### Calculated longitudinal speed of sound, minimum optical phonon frequency and elastic constant C12 for crystals that contain mercury

Listed below are longitudinal speed of sound, minimum optical phonon frequency and elastic constant C12 of 10 crystals that contain mercury. All values were calculated with MACE-MPA-0 using MACE.

| crystal | longitudinal speed of sound (km/s) | min. optical phonon at Γ (cm⁻¹) | C12 (GPa) |
|---|---|---|---|
| Al4FeHgS8 (F-43m) | 5.8 | 68.3 | 72.6 |
| Al4FeHgSe8 (F-43m) | 4.2 | 55.3 | 57.2 |
| MgHgTeSe (R3m) | 3.2 | 38.5 | 28.2 |
| CsHgCl3 (cubic perovskite) | 3.1 | 37.2 | 22.1 |
| MgHgTe2 (P3m1) | 3.0 | 33.5 | 29.5 |
| Zn2HgO3 (P3m1) | 4.3 | 24.9 | 76.3 |
| MgZn2HgO4 (P3m1) | 4.4 | 21.6 | 81.4 |
| Hg3TeSeS (P3m1) | 2.8 | 21.3 | 29.0 |
| Cd3Hg3SeS5 (P3m1) | 3.3 | 16.7 | 37.6 |
| Hg7Se5S2 (R3m) | 2.8 | 14.0 | 31.4 |

At the ends of the elastic constant C12 range stand CsHgCl3, with 22.1 GPa, and MgZn2HgO4, with 81.4 GPa. A higher elastic constant C12 tends to go with a higher longitudinal speed of sound, though not without exceptions. Hg7Se5S2 and MgHgTeSe go against this tendency. The elastic constant C12 of Hg7Se5S2 is 31.4 GPa and that of MgHgTeSe is 28.2 GPa, but the longitudinal speed of sound of Hg7Se5S2, 2.8 km/s, is lower than that of MgHgTeSe, 3.2 km/s. The 3 crystals that contain tellurium have a mean elastic constant C12 of 28.9 GPa, the others one of 54.1 GPa.